Calculated minimum direct gap and mean nearest-neighbour distance of crystals that contain indium

Collected here are the minimum direct gap and mean nearest-neighbour distance of 16 crystals that contain indium, as obtained from r2SCAN calculations in the unnamed plane-wave code.

\begin{tabular}{lrr}
\hline
crystal & minimum direct gap (eV) & mean nearest-neighbour distance (Å) \\
\hline
AlInP2 (P3m1) & 2.049 & 2.42 \\
GaIn2As3 (Imm2) & 0.235 & 2.52 \\
GaInSiGeO7 (P1) & 3.604 & 1.74 \\
YSc2InN4 (R3m) & 1.919 & 2.30 \\
YIn3N4 (Cmmm) & 0.278 & 2.33 \\
AlGaIn2S6 (P-6m2) & 0.770 & 2.44 \\
MgGaInS4 (R3m) & 1.342 & 2.44 \\
AlInSbAs (Pm) & 0.517 & 2.58 \\
AlGaInSb3 (P3m1) & 0.213 & 2.69 \\
In6SbAs2P3 (P31m) & 0.271 & 2.60 \\
TaNbIn2O8 (P2) & 4.082 & 1.96 \\
AlIn5N6 (Pmm2) & 0.281 & 2.07 \\
Cs2InAgF6 (Fm-3m) & 2.758 & 2.35 \\
AlInBN3 (P3m1) & 1.430 & 1.76 \\
Al2Ga3InSb6 (P31m) & 0.285 & 2.67 \\
GaIn2Cu3O6 (C2/m) & 0.820 & 1.91 \\
\hline
\end{tabular}

The mean nearest-neighbour distance spans from 1.74 Å for GaInSiGeO7 up to 2.69 Å for AlGaInSb3. In most cases, a crystal with a larger mean nearest-neighbour distance has a smaller minimum direct gap.

Compared with AlIn5N6, MgGaInS4 has the larger mean nearest-neighbour distance (2.44 Å against 2.07 Å). Even so, its minimum direct gap is larger: 1.342 eV against 0.281 eV. GaInSiGeO7 and AlInBN3 have nearly the same mean nearest-neighbour distance, 1.74 Å and 1.76 Å, but clearly different minimum direct gap, 3.604 eV and 1.430 eV.